The table holds formation energy and volume per atom for 13 crystals of space group Pmn2_1. The values come from SevenNet-0+D3(BJ) calculations run in SevenNet.

| crystal | formation energy (eV/atom) | volume per atom (Å³) |
|---|---|---|
| ZrGeO4 | -2.516 | 11.3 |
| TiGeO4 | -2.424 | 10.0 |
| SiGeO4 | -2.237 | 8.7 |
| MgZnO2 | -2.114 | 12.0 |
| GeSnO4 | -1.746 | 11.0 |
| SnO | -1.318 | 17.6 |
| PbO | -1.163 | 18.3 |
| HgSO4 | -1.134 | 13.1 |
| MgZnSe2 | -0.946 | 24.3 |
| MgZnTe2 | -0.601 | 30.5 |
| Al2PCl | -0.569 | 23.6 |
| FeTeSe | -0.381 | 18.1 |
| Sb4Se3S3 | -0.337 | 24.8 |

The tendency is clear but not strict: a larger volume per atom usually means a higher formation energy. Compare MgZnSe2 with FeTeSe: volume per atom 24.3 Å³ against 18.1 Å³, formation energy -0.946 eV/atom against -0.381 eV/atom. The volume per atom of MgZnSe2 is larger, yet its formation energy is lower. The trend fails for ZrGeO4 and SiGeO4 as well: although ZrGeO4 has the larger volume per atom of the two (11.3 Å³, compared with 8.7 Å³ for SiGeO4), its formation energy of -2.516 eV/atom is lower than the -2.237 eV/atom of SiGeO4.